For 15 crystals of four elements, effective hole mass, band gap and effective electron mass were computed using PBEsol in GPAW, and the results are collected below. Before these calculations, all structures had been relaxed using rev-vdW-DF2. The column for mean atomic mass is taken from the formula of each crystal. Band gaps from PBEsol tend to be smaller than measured.

| crystal | structure | hole mass (mₑ) | mean atomic mass (u) | band gap (eV) | electron mass (mₑ) |
|---|---|---|---|---|---|
| Pb4TeSe2S | Pm | 0.221 | 143 | 0.340 | 0.367 |
| Ge2BiSbTe5 | P3m1 | 0.057 | 124 | 0.404 | 0.119 |
| MgPbSeS | P-6m2 | 0.554 | 86 | 1.025 | 0.400 |
| HfPtSe2S2 | Pm | 0.785 | 99 | 0.457 | 0.515 |
| Sn2Pb2Te3Se | Pm | 0.204 | 139 | 0.370 | 0.180 |
| GeBi3SbTe7 | P3m1 | 0.065 | 143 | 0.341 | 0.110 |
| Ge7SnSe6S2 | Pm | 0.490 | 73 | 0.561 | 0.229 |
| GeBi3SbS7 | P3m1 | 0.370 | 87 | 0.485 | 0.232 |
| Ge3SnSe3S | Pm | 0.300 | 76 | 0.561 | 0.312 |
| Ge3SnSe2S2 | Pm | 0.390 | 70 | 0.704 | 0.218 |
| Ge3PbSe3S | Pm | 0.395 | 87 | 0.582 | 0.306 |
| ScGe2SbTe5 | P3m1 | 0.109 | 106 | 0.403 | 0.424 |
| GeSnSeS | Pm | 0.497 | 76 | 0.697 | 0.315 |
| GeBiSbTe4 | R3m | 0.063 | 131 | 0.329 | 0.115 |
| Ga4TeSe2S | Cm | 0.280 | 75 | 0.375 | 0.176 |

The effective hole mass ranges from 0.057 mₑ for Ge2BiSbTe5 to 0.785 mₑ for HfPtSe2S2. Crystals with a larger effective hole mass mostly have a larger band gap as well, though not in every case. Pb4TeSe2S and Ge2BiSbTe5 go against this: Pb4TeSe2S has the larger effective hole mass (0.221 mₑ against 0.057 mₑ), yet its band gap is smaller, 0.340 eV against 0.404 eV. Mean effective hole mass: 0.143 mₑ for the 7 crystals that contain tellurium, 0.473 mₑ for all others.